## Densities of states near the Fermi level for crystals of space group C2/m

Using GPAW with local orbitals with PBEsol, we calculated the densities of states near the Fermi level of 12 crystals of space group C2/m, and the results are collected in the table. Unlike the other columns, the mean atomic mass comes directly from the formula, not from calculation.

```
crystal	DOS within 0.2 eV of the Fermi level (states/eV per atom)	mean atomic mass (u)
Ti2SiGe	0.52	49.1
CoMo2S4	0.48	54.2
Fe5Co3	0.83	57.0
TiRuBi2O6	0.37	66.3
FeRuBi2O6	0.66	67.1
CoRuBi2O6	0.57	67.4
SrZrFe4Ge4	0.65	69.3
SrHfFe4Ge4	0.65	78.0
SrHfRu4Si4	0.49	78.3
In4Au	0.40	131.2
BiSbTe4	0.57	140.2
TaPt2Te6	0.50	148.5
```

In this set, knowing the density of states near the Fermi level of a crystal says little about its mean atomic mass. Crystals that contain iron, 4 in all, reach a mean density of states near the Fermi level of 0.70 states/eV per atom. The remaining ones come to 0.49 states/eV per atom. Fe5Co3 has the highest density of states near the Fermi level in the table, at 0.83 states/eV per atom, and TiRuBi2O6 the lowest, at 0.37 states/eV per atom.